## Minimum direct gap, density and volume per atom of crystals that contain antimony

The workflow computed minimum direct gap, density and volume per atom for 10 crystals that contain antimony. It used r2SCAN+D3(BJ) as the method and VASP as the program. The results are collected in the following table. The chemical formula alone gives the mean atomic mass. It is listed for reference, not as a calculated result.

```
crystal	structure	mean atomic mass (u)	minimum direct gap (eV)	density (g/cm³)	volume per atom (Å³)
Al3SbP2	P3m1	44	1.21	3.193	22.9
SbI3Cl8	P-1	66	1.47	3.470	31.3
SbAsI3Cl3	P3	85	3.02	3.778	37.6
BSbN2	R3	40	3.04	4.272	15.6
Al3BSb2As2	Amm2	61	0.21	4.358	23.1
AlInSbP	R3m	74	0.57	4.513	27.1
Al3InSb2As2	Amm2	74	0.70	4.529	27.0
YSbI6	R3	122	2.89	4.764	42.4
InSb3Te6	Cm	125	0.70	6.390	32.4
BiSbTe3	P2/m	143	0.47	6.985	33.9
```

- The volume per atom is largest for YSbI6 (42.4 Å³) and smallest for BSbN2 (15.6 Å³).
- As a rule, the volume per atom is larger in crystals whose mean atomic mass is higher.
- Compare InSb3Te6 with SbAsI3Cl3. The mean atomic mass is 125 u for InSb3Te6 and 85 u for SbAsI3Cl3, so it is higher for InSb3Te6. The volume per atom is 32.4 Å³ for InSb3Te6 and 37.6 Å³ for SbAsI3Cl3, which is smaller for InSb3Te6.
- The 3 crystals that contain iodine have a mean volume per atom of 37.1 Å³. The other crystals have a mean volume per atom of 26.0 Å³.